### Computed maximum gap near the Fermi level and maximum atomic spin moment for point defects in crystals that contain potassium

The table below lists the maximum gap near the Fermi level and maximum atomic spin moment of 10 point defects in crystals that contain potassium, all calculated with PBEsol in VASP 6.6.1.

```
crystal   crystal structure                                                                 defect  max. gap near the Fermi level (eV)  max. spin moment of an atom (μB)
K2BrCl               P4/mmm                                           Br vacancy, cell of 31 atoms                                3.56                             0.008
CsKH2F4                I422  Cs vacancy, −1.5% biaxial strain in the (001) plane, cell of 31 atoms                                6.62                             0.087
K2MgH4               I4/mmm                          5% O, +3.6% biaxial strain in the (001) plane                                3.45                             0.117
KAlSiO4                P6_3                                             In-doped, cell of 42 atoms                                3.97                             0.120
KH2Br3O                  Pc                                            K vacancy, cell of 27 atoms                                2.21                             0.126
K4HgAsP                 R3m                                             Ge-doped, cell of 28 atoms                                0.39                             0.230
KSrCO3F               P-6m2                                              N-doped, cell of 42 atoms                                2.91                             0.511
K2TaSbO6              Fm-3m                              close pair of N dopants, cell of 40 atoms                                1.11                             0.561
KLaO2                  R-3m                                             Cr-doped, cell of 28 atoms                                1.83                             2.792
CsKMnH6               F-43m                                           Cs vacancy, cell of 35 atoms                                2.23                             3.047
```

Sort the crystals by maximum gap near the Fermi level, and their maximum atomic spin moments mostly run the other way. With a maximum gap near the Fermi level of 2.23 eV, the Cs vacancy in CsKMnH6 outranks Ge-doped K4HgAsP at 0.39 eV. Its maximum atomic spin moment, however, comes out larger: 3.047 μB for the Cs vacancy in CsKMnH6 against 0.230 μB for Ge-doped K4HgAsP.